Below are 8 crystals that contain tin. Their minimum direct gaps come from calculations with HSE06, run in PySCF. Before these calculations, each structure had been relaxed with r2SCAN. Unlike the other columns, the mean atomic mass was not computed. It is simply read off from the formula.

```
crystal            structure  mean atomic mass (u)  minimum direct gap (eV)
SnPb3Se4                Cmmm                132.02                    0.377
SnPb2Se3               P-3m1                128.34                    0.462
HfSnTe2Se2                C2                118.39                    1.036
SiSnPb2As4               I-4                107.61                    0.641
Ag2SnPbO4              P-6m2                 75.71                    1.180
SnS                     Pnma                 75.38                    1.778
SnO2                  rutile                 50.24                    2.423
CaSnO3      cubic perovskite                 41.36                    4.038
```

Of all the crystals here, CaSnO3 has the largest minimum direct gap, with 4.038 eV. The smallest minimum direct gap is found for SnPb3Se4, with 0.377 eV. Most crystals with a larger minimum direct gap have a lower mean atomic mass. This is a tendency, not a strict rule. Not every pair fits. Compare HfSnTe2Se2 (minimum direct gap 1.036 eV, mean atomic mass 118.39 u) with SiSnPb2As4 (minimum direct gap 0.641 eV, mean atomic mass 107.61 u). The minimum direct gap is larger for HfSnTe2Se2, and yet the mean atomic mass is higher. Of the crystals in the table, 3 contain oxygen. These have a mean minimum direct gap of 2.547 eV. The other crystals have a mean of 0.859 eV.